Net spin moment per atom and volume per atom of crystals that contain iron

This section reports calculated net spin moment per atom and volume per atom for 11 crystals that contain iron. All values come from PBEsol calculations carried out in VASP 6.6.1.

```
crystal,structure,net moment per atom (μB),volume per atom (Å³)
La2TiFeO6,P4/mmm,0.14,11.4
TiTaFe2,Heusler,0.20,13.1
Fe2Sb2P3Cl3,Pmm2,0.44,19.7
La2InFeO6,R-3,0.50,13.0
KHf2FeO6,Amm2,0.50,13.6
FeHO2,Cmcm,0.93,8.2
FeNi3,R-3m,1.06,10.5
ZnFeCo2,Heusler,1.19,11.0
Fe3Ni2,Fmmm,1.66,10.8
Fe5CoNiPt,P4/mmm,1.91,11.6
GdScFe4,F-43m,2.09,14.2
```

Of the crystals listed, Fe2Sb2P3Cl3 has the largest volume per atom, at 19.7 Å³, and FeHO2 the smallest volume per atom, at 8.2 Å³. In this table the net spin moment per atom and the volume per atom vary without any obvious connection to one another.